## Crystals of space group Fm-3m that contain chlorine: longitudinal speed of sound and elastic constant C12

Listed below are 15 crystals of space group Fm-3m that contain chlorine together with their longitudinal speed of sound and elastic constant C12. The values come from PBEsol calculations performed in GPAW.

```
crystal,longitudinal speed of sound (km/s),C12 (GPa)
Cs2NaYCl6,3.4,10.1
Cs2TeCl6,2.4,8.1
Cs2SnCl6,2.4,8.4
K2CuPCl6,4.7,30.5
Cs2InAgCl6,3.4,23.7
Cs2NaLaCl6,3.1,8.8
Cs2NaAlCl6,3.6,13.7
K2CuAsCl6,4.5,29.8
Rb2WCl6,2.6,11.9
Rb2NaYCl6,3.6,9.1
Cs2NaInCl6,3.3,11.3
Cs2ReCl6,2.3,8.5
Cs2LiGaCl6,3.5,19.6
Cs2NaScCl6,3.5,11.6
Li8I7Cl,3.2,16.7
```

The longitudinal speeds of sound range from 2.3 km/s for Cs2ReCl6 to 4.7 km/s for K2CuPCl6. In general, the elastic constant C12 rises with the longitudinal speed of sound, though not in every case. The trend does not hold for Rb2NaYCl6 and Li8I7Cl. Although the longitudinal speed of sound of Rb2NaYCl6 is higher (3.6 km/s compared with 3.2 km/s), its elastic constant C12 of 9.1 GPa is lower than the 16.7 GPa of Li8I7Cl. Of the crystals in the table, 10 contain caesium. Their mean longitudinal speed of sound is 3.1 km/s, while that of the rest is 3.7 km/s. The series Cs2NaScCl6 3.5 km/s, Cs2NaYCl6 3.4 km/s, Cs2NaLaCl6 3.1 km/s shows the longitudinal speed of sound decreasing steadily as one element moves down its group.